I ran LDA calculations in GPAW 26.7.0 on 8 crystals of space group P3m1, and the table below collects their lattice parameter a and density. Mean atomic masses come from the chemical formulas and are not part of the computed results.

```
crystal	a (Å)	density (g/cm³)	mean atomic mass (u)
HfZnN2	3.20	9.8	68.0
Mo3Ge2Sn2C3	3.29	7.1	70.7
LuScO3	3.43	7.9	53.6
B3SbAs2	3.46	5.8	50.7
AlIn2P3	4.02	4.2	58.3
Ga6SbAs5	4.03	5.5	76.2
Al6SbAs5	4.04	3.9	54.9
In6SbAs5	4.31	5.8	98.8
```

As a rule, the lattice parameter a is smaller where the density is higher, with some exceptions. Compare In6SbAs5 with AlIn2P3: In6SbAs5 has the higher density (5.8 g/cm³ versus 4.2 g/cm³), but a lattice parameter a (4.31 Å) that is larger than that of AlIn2P3 (4.02 Å). Down the group, the lattice parameter a goes up and down rather than steadily: Al6SbAs5 4.04 Å, Ga6SbAs5 4.03 Å, In6SbAs5 4.31 Å. For lattice parameter a, the range runs from 3.20 Å for HfZnN2 up to 4.31 Å for In6SbAs5.